Calculated density, minimum direct gap and mean nearest-neighbour distance of crystals of four elements

The table below covers 11 crystals of four elements. For each one it gives the density, minimum direct gap and mean nearest-neighbour distance as I computed them with HSE12s in the unnamed code.

| crystal | structure | density (g/cm³) | minimum direct gap (eV) | mean nearest-neighbour distance (Å) |
|---|---|---|---|---|
| AlGaCu2O4 | R-3m | 5.8 | 4.26 | 1.8743 |
| Al4CN2O | I-42m | 3.2 | 3.67 | 1.8980 |
| Ga4CN2O | I-42m | 6.0 | 3.10 | 1.9465 |
| AlGaAu2O4 | R-3m | 10.1 | 2.73 | 1.9844 |
| AlGaAg2O4 | R-3m | 6.9 | 4.24 | 1.9855 |
| Cu2ZnSnS4 | I-4 | 4.5 | 1.74 | 2.3536 |
| Mg2SiGeSe6 | R3 | 4.8 | 1.31 | 2.4968 |
| Mg2TiGeSe6 | R3 | 4.8 | 0.66 | 2.5511 |
| Mg2GeSnSe6 | R3 | 5.1 | 0.98 | 2.5838 |
| Mg2HfGeSe6 | R3 | 5.5 | 0.85 | 2.5905 |
| CdAu2SiTe4 | I-42m | 7.0 | 0.44 | 2.6308 |

- As a rough trend, the entries with a larger minimum direct gap have a smaller mean nearest-neighbour distance.
- It doesn't hold for every pair. For AlGaAg2O4 I get a minimum direct gap of 4.24 eV and a mean nearest-neighbour distance of 1.9855 Å, for Ga4CN2O a minimum direct gap of 3.10 eV and a mean nearest-neighbour distance of 1.9465 Å, so AlGaAg2O4 has the larger minimum direct gap but its mean nearest-neighbour distance is larger.
- Replacing one element by the next one down its group (AlGaCu2O4 1.8743 Å, AlGaAg2O4 1.9855 Å, AlGaAu2O4 1.9844 Å) doesn't shift the mean nearest-neighbour distance the same way every time.
- CdAu2SiTe4 has the largest mean nearest-neighbour distance in the table at 2.6308 Å, and AlGaCu2O4 has the smallest mean nearest-neighbour distance at 1.8743 Å.